The table below lists the elastic constant C11, lattice parameter a and elastic constant C13 of 16 crystals of space group R3m that contain palladium, all calculated with EAM in LAMMPS.

```
crystal	C11 (GPa)	a (Å)	C13 (GPa)
Fe4CoNiPd2	275	4.114	102.7
Ni2Pd2Pt3	307	2.717	159.5
CoNi4Pd8Pt3	300	2.701	149.0
Co3Ni4Pd8Pt	278	2.679	129.3
CoNi3Pd4	252	2.666	112.0
FeNiPdPt	280	2.659	117.3
Ni2PdPt	283	2.654	130.7
FeCo2Pd2	273	2.647	114.6
Co2NiPd2	266	2.642	113.3
CoNi2Pd2	246	2.641	104.2
Fe2CoPd	240	2.617	89.7
FeCoNiPd	248	2.600	95.8
Fe2Co2Pd	243	2.599	91.5
FeNi2Pd	240	2.597	90.2
CoNi2Pd	260	2.592	102.8
Fe2Co2Ni2PdPt	260	2.588	104.2
```

Among these crystals, Fe2Co2Ni2PdPt has the smallest lattice parameter a, 2.588 Å, while Fe4CoNiPd2 has the largest lattice parameter a, 4.114 Å. If you compare two crystals from the table, the one with the larger lattice parameter a usually also has the higher elastic constant C11. Compare Fe2CoPd with Fe2Co2Ni2PdPt. Although Fe2CoPd has a larger lattice parameter a (2.617 Å versus 2.588 Å), its elastic constant C11 is lower (240 GPa versus 260 GPa). We see the same kind of deviation for CoNi2Pd2 relative to CoNi2Pd. Its lattice parameter a is larger (2.641 Å, compared with 2.592 Å for CoNi2Pd), and still its elastic constant C11 is lower, at 246 GPa as opposed to 260 GPa.